The table lists the minimum optical phonon frequency, effective hole mass and lattice parameter a of 9 crystals of space group P3m1 that contain sulfur, as calculated with r2SCAN+D3(BJ) in VASP 6.6.1.

| crystal | min. optical phonon at Γ (cm⁻¹) | hole mass (mₑ) | a (Å) |
|---|---|---|---|
| HfPtSe2S2 | 25 | 1.490 | 3.647 |
| Mo2TeSeS2 | 29 | 0.990 | 3.289 |
| Mo2Se3S | 28 | 0.874 | 3.268 |
| W2Te2SeS | 23 | 0.803 | 3.379 |
| Al4TeSe2S | 22 | 0.320 | 3.780 |
| Al4TeSeS2 | 22 | 0.311 | 3.735 |
| Ga4TeSe2S | −31 | 0.275 | 3.798 |
| GaIn3Se3S | 17 | 0.270 | 3.912 |
| ZrTiSe2S2 | 29 | 0.209 | 3.612 |

The lattice parameter a is nearly the same for Al4TeSe2S (3.780 Å) and Ga4TeSe2S (3.798 Å), but the minimum optical phonon frequency differs clearly: 22 cm⁻¹ against −31 cm⁻¹. Crystals with a larger lattice parameter a tend to have a lower minimum optical phonon frequency. This tendency is not followed by ZrTiSe2S2 and Mo2Se3S. Although ZrTiSe2S2 has the larger lattice parameter a (3.612 Å, compared with 3.268 Å for Mo2Se3S), its minimum optical phonon frequency of 29 cm⁻¹ is higher than the 28 cm⁻¹ of Mo2Se3S. Negative values in the phonon table denote imaginary frequencies, which indicate that the structure is not stable in this form.